This memo covers 8 crystals that contain phosphorus. Their minimum direct gap, mean nearest-neighbour distance and density were calculated with GPAW 26.7.0 using PW91, and the results are tabulated below. PW91 typically overestimates volumes slightly, which leaves densities slightly underestimated.

```json
[
  {"crystal": "GaIn3AsP3 (Pmm2)", "minimum direct gap (eV)": 0.21, "mean nearest-neighbour distance (Å)": 2.5095, "density (g/cm³)": 4.716},
  {"crystal": "AlInAsP (Pmm2)", "minimum direct gap (eV)": 0.89, "mean nearest-neighbour distance (Å)": 2.4730, "density (g/cm³)": 4.162},
  {"crystal": "Ga4As3P (Pc)", "minimum direct gap (eV)": 0.40, "mean nearest-neighbour distance (Å)": 2.4459, "density (g/cm³)": 4.786},
  {"crystal": "AlInP2 (P-4m2)", "minimum direct gap (eV)": 1.56, "mean nearest-neighbour distance (Å)": 2.4405, "density (g/cm³)": 3.621},
  {"crystal": "Al2GaP3 (Imm2)", "minimum direct gap (eV)": 1.96, "mean nearest-neighbour distance (Å)": 2.3845, "density (g/cm³)": 2.857},
  {"crystal": "AlP (zinc blende)", "minimum direct gap (eV)": 3.07, "mean nearest-neighbour distance (Å)": 2.3843, "density (g/cm³)": 2.306},
  {"crystal": "NiP2 (C2/c)", "minimum direct gap (eV)": 0.46, "mean nearest-neighbour distance (Å)": 2.2076, "density (g/cm³)": 4.458},
  {"crystal": "BP (zinc blende)", "minimum direct gap (eV)": 3.42, "mean nearest-neighbour distance (Å)": 1.9693, "density (g/cm³)": 2.950}
]
```

Broadly, minimum direct gap and density move in opposite directions: where the minimum direct gap is larger, the density is usually lower. This does not hold for every pair. Ga4As3P has the larger minimum direct gap (0.40 eV against 0.21 eV for GaIn3AsP3), yet its density is higher: 4.786 g/cm³ against 4.716 g/cm³.